This report covers 6 crystals of space group R-3m. Their band gaps were obtained from vdW-DF-cx calculations carried out with VASP. The crystal structures were relaxed beforehand with r2SCAN, a different method from the one used for these values. The mean atomic mass in the table is not a result of the calculations but follows directly from the formula.

| crystal | band gap (eV) | mean atomic mass (u) |
|---|---|---|
| TiSn3S8 | 0.542 | 55 |
| InBiTe2 | 0.000 | 145 |
| TiSn3Te8 | 0.000 | 119 |
| TiSn3Se8 | 0.000 | 86 |
| CdCN2 | 2.311 | 38 |
| GaIn3Cd2O8 | 1.073 | 55 |

The band gap and the mean atomic mass broadly run against each other here. Where the band gap is larger, the mean atomic mass is mostly lower. The mean band gap is 0.181 eV among the 3 crystals that contain titanium and 1.128 eV among the rest.